## Crystals of three elements: density of states near the Fermi level and Fermi velocity

Listed here are 12 crystals of three elements together with their density of states near the Fermi level and Fermi velocity. The calculations used PBEsol as implemented in GPAW 26.7.0. Geometries come from a prior relaxation with PBE. The mean atomic mass follows directly from each formula and is not a result of the calculations.

| crystal | DOS within 0.2 eV of the Fermi level (states/eV per atom) | mean atomic mass (u) | mean Fermi velocity (×10⁵ m/s) |
|---|---|---|---|
| InCuAu2 (P4/mmm) | 0.29 | 143.08 | 11.74 |
| Al2NiCu (Imm2) | 0.39 | 44.05 | 6.53 |
| HfNiSi2 (P4/mmm) | 0.46 | 73.34 | 5.11 |
| HfTiSi2 (Pmmm) | 0.52 | 70.63 | 4.33 |
| TiMoN2 (P4/mmm) | 0.60 | 42.96 | 5.26 |
| NbMoN2 (P3m1) | 0.61 | 54.22 | 3.13 |
| TiCuS2 (P-3m1) | 0.64 | 43.88 | 3.26 |
| ZrMoN2 (P4/mmm) | 0.66 | 53.80 | 4.87 |
| TiVGe2 (Pmm2) | 0.67 | 61.02 | 3.91 |
| MnGaNi2 (Heusler) | 0.69 | 60.51 | 4.18 |
| CoNiMo2 (Pmmm) | 0.84 | 77.38 | 3.29 |
| ScTaMo2 (P2/m) | 0.98 | 104.45 | 4.09 |

Crystals with a higher density of states near the Fermi level mostly have a lower Fermi velocity. The trend does not hold for MnGaNi2 and NbMoN2. Although the density of states near the Fermi level of MnGaNi2 is higher (0.69 states/eV per atom versus 0.61 states/eV per atom), its Fermi velocity is higher (4.18 ×10⁵ m/s versus 3.13 ×10⁵ m/s). The 3 crystals that contain copper have a mean density of states near the Fermi level of 0.44 states/eV per atom, the others one of 0.67 states/eV per atom. The density of states near the Fermi level is highest for ScTaMo2 and lowest for InCuAu2, at 0.98 states/eV per atom and 0.29 states/eV per atom respectively.